We ran PBE calculations in VASP for 15 crystals of space group Cm and report their effective hole mass and mean nearest-neighbour distance in the following table.

```
crystal      hole mass (mₑ)  mean nearest-neighbour distance (Å)
AlIn4AsP4             0.135                                2.511
MnZnCd2Se4            0.143                                2.550
Zn2CdTe3              0.184                                2.707
Al3InSb2P2            0.184                                2.491
ZnCd4HgS6             0.256                                2.499
Al5InAs2P4            0.276                                2.421
SiGe2Sn3C6            0.317                                1.993
Al3InP4               0.385                                2.402
VGaSb4S10             0.548                                2.365
Cs4Sb3P3              0.572                                2.945
ZrHfTiPb3O9           0.758                                2.083
HfTiSi8C10            0.804                                1.910
TaNbO5                1.269                                1.885
NaLiSi4N6             2.420                                1.805
ZrHfGe2O8             3.506                                1.950
```

As a rule, the effective hole mass tends to be smaller where the mean nearest-neighbour distance is larger. Against the tendency, the effective hole mass of Cs4Sb3P3 is larger than that of Al3InSb2P2 (0.572 mₑ against 0.184 mₑ), even though Cs4Sb3P3 has the larger mean nearest-neighbour distance (2.945 Å against 2.491 Å). Cs4Sb3P3 has the largest mean nearest-neighbour distance in the table, 2.945 Å, and NaLiSi4N6 the smallest, 1.805 Å.